This table holds density of states near the Fermi level, elastic constant C33 and maximum zone-centre phonon frequency without LO shift for 17 crystals of space group P4/mbm. The values come from PBEsol calculations run in VASP.

```
crystal,DOS within 0.2 eV of the Fermi level (states/eV per atom),C33 (GPa),"max. phonon at Γ, no LO shift (cm⁻¹)"
Zr2TiSi2,0.989,217.8,429.61
Cr3B2,0.771,547.3,779.48
LiLa2Rh2,0.762,112.0,283.65
Ga2Mo3,0.746,310.9,332.34
Ti2RuSi2,0.650,227.9,475.08
Ti2PtSi2,0.617,226.4,491.95
Ti2PdSi2,0.524,229.4,478.46
Ti2IrSi2,0.522,271.1,485.91
Ti2TaSi2,0.436,243.6,478.56
Ti2WSi2,0.406,251.5,495.79
Ta3Ga2,0.320,301.1,312.01
TiTa2Si2,0.289,335.8,497.20
TiNb2Si2,0.278,323.6,488.09
Ta3B2,0.276,492.6,623.22
LaB2C2,0.194,225.1,1301.62
YB2C2,0.173,227.5,1356.12
ScB2C2,0.172,251.5,1420.56
```

ScB2C2 tops the table in maximum zone-centre phonon frequency without LO shift with 1420.56 cm⁻¹, while LiLa2Rh2 comes last with 283.65 cm⁻¹. In most pairs, the crystal with the higher maximum zone-centre phonon frequency without LO shift has the lower density of states near the Fermi level. Cr3B2 and Ta3Ga2 go against this. The maximum zone-centre phonon frequency without LO shift is 779.48 cm⁻¹ for Cr3B2 and 312.01 cm⁻¹ for Ta3Ga2, while the density of states near the Fermi level is 0.771 states/eV per atom for Cr3B2 and 0.320 states/eV per atom for Ta3Ga2, so Cr3B2 has the higher density of states near the Fermi level despite its higher maximum zone-centre phonon frequency without LO shift. A mean maximum zone-centre phonon frequency without LO shift of 1359.43 cm⁻¹ holds for the 3 crystals that contain carbon, compared with 475.10 cm⁻¹ for the others. Ti2PtSi2 and TiNb2Si2 have nearly the same maximum zone-centre phonon frequency without LO shift (491.95 cm⁻¹ and 488.09 cm⁻¹) but clearly different densities of states near the Fermi level: 0.617 states/eV per atom and 0.278 states/eV per atom.